### Outward shift of the neighbours, maximum gap near the Fermi level and maximum shift of a host atom of point defects in crystals that contain iron

We calculated the outward shift of the neighbours, maximum gap near the Fermi level and maximum shift of a host atom of 7 point defects in crystals that contain iron with PBEsol, using Quantum ESPRESSO. The results are collected in the table.

\begin{tabular}{lrrrrr}
\hline
crystal & crystal structure & defect & mean outward shift of neighbours (Å) & max. gap near the Fermi level (eV) & max. shift of a host atom (Å) \\
\hline
FeH2SO5 & C2/c & Fe-on-S antisite, cell of 36 atoms & 0.4 & 0.22 & 0.46 \\
FeBO3 & R-3c & B vacancy, cell of 39 atoms & 0.2 & 0.28 & 0.30 \\
FeOF & Pmn2\_1 & O vacancy, cell of 23 atoms & 0.1 & 0.31 & 0.24 \\
NbFeSb & half-Heusler & Nb-on-Sb antisite, cell of 24 atoms & -0.1 & 0.31 & 0.10 \\
La2AlFeO6 & R-3 & Fe vacancy, cell of 39 atoms & 0.1 & 0.69 & 0.25 \\
Fe2Se3O9 & P6\_3/m & Fe vacancy, cell of 27 atoms & 0.5 & 0.47 & 0.90 \\
La2CrFeO6 & R-3 & O vacancy, cell of 29 atoms & -0.1 & 0.47 & 0.34 \\
\hline
\end{tabular}

Crystals with a larger outward shift of the neighbours mostly had a larger maximum shift of a host atom as well, though not in every case. An exception to this was found in the O vacancy in FeOF compared with the O vacancy in La2CrFeO6: 0.1 Å against -0.1 Å for the outward shift of the neighbours, which is larger for the O vacancy in FeOF, but 0.24 Å against 0.34 Å for the maximum shift of a host atom, which is smaller for the O vacancy in FeOF. The maximum shift of a host atom ranged from 0.10 Å for the Nb-on-Sb antisite in NbFeSb to 0.90 Å for the Fe vacancy in Fe2Se3O9.